### The gap between filled and empty levels and maximum atomic spin moment of point defects in crystals that contain hafnium

For this comparison I took 8 point defects in crystals that contain hafnium and calculated their gap between filled and empty levels and maximum atomic spin moment with PBE, using VASP.

| crystal | crystal structure | defect | gap between filled and empty levels (eV) | max. spin moment of an atom (μB) |
|---|---|---|---|---|
| HfSn3O8 | P2/m | 6.25% N | 0.939 | 0.6 |
| HfTiO4 | I-4m2 | Bi-doped, cell of 30 atoms | 0.149 | 0.2 |
| HfO2 | P2_1/c | 6.25% N | 0.418 | 0.4 |
| Hf3GeO8 | P-43m | Hf vacancy, cell of 23 atoms | 0.000 | 0.5 |
| ZrHfO4 | C2/m | 25% Sb | 0.116 | 0.2 |
| Zr3HfO8 | Amm2 | Li interstitial, cell of 25 atoms | 0.000 | 0.1 |
| HfGeO4 | Cmmm | Ag-doped, cell of 24 atoms | 0.000 | 0.3 |
| Hf2GeO6 | C222 | 16.7% N | 0.000 | 0.5 |

Knowing the maximum atomic spin moment of a crystal in this table does not help much in guessing its gap between filled and empty levels.